Table of band gap, mean nearest-neighbour distance and density of states near the Fermi level, crystals that contain magnesium

Set: 7 crystals that contain magnesium. Quantities: band gap, mean nearest-neighbour distance and density of states near the Fermi level. Source: SCAN calculations in VASP.

```
crystal        structure  band gap (eV)  mean nearest-neighbour distance (Å)  DOS within 0.2 eV of the Fermi level (states/eV per atom)
MgGa3         Cu3Au type           0.00                                 2.91                                                        0.3
La2MgAu2Sn          P3m1           0.00                                 2.89                                                        0.7
MgAl2        cubic Laves           0.00                                 2.85                                                        0.3
Y2MgAu2Sn           P3m1           0.00                                 2.82                                                        0.7
MgPd3         Cu3Au type           0.00                                 2.77                                                        0.9
MgPd           CsCl type           0.00                                 2.71                                                        0.4
Mg2Pt       antifluorite           0.00                                 2.67                                                        0.3
```

Sorting by mean nearest-neighbour distance does not sort the density of states near the Fermi level in any clear way. The mean nearest-neighbour distance is largest for MgGa3 and smallest for Mg2Pt. The two values are 2.91 Å and 2.67 Å.